**Table of band gap and lattice parameter a across crystals of space group Pmm2 that contain oxygen**

This memo covers 8 crystals of space group Pmm2 that contain oxygen. Their band gap and lattice parameter a come from rVV10 calculations run in the unnamed plane-wave code and are given in the table that follows.

```
crystal,band gap (eV),a (Å)
Ba2TaBiO6,1.893,4.093
Sr2TaBiO6,1.684,4.001
LaTaPb2O6,1.676,4.025
Sr2NbBiO6,1.413,4.024
Ca2TaBiO6,1.408,3.929
Cr3InCl4O4,0.913,3.906
Re3WO12,0.000,3.775
TiCrCl2O2,0.000,3.285
```

Sorting by band gap and by lattice parameter a gives broadly similar orders, since crystals with a larger band gap tend to have a larger lattice parameter a. Sr2TaBiO6 and LaTaPb2O6 go against this tendency. The band gap of Sr2TaBiO6 (1.684 eV) is larger than that of LaTaPb2O6 (1.676 eV), yet its lattice parameter a (4.001 Å) is smaller than the lattice parameter a of LaTaPb2O6 (4.025 Å). The lattice parameter a spans a range from 3.285 Å for TiCrCl2O2 up to 4.093 Å for Ba2TaBiO6.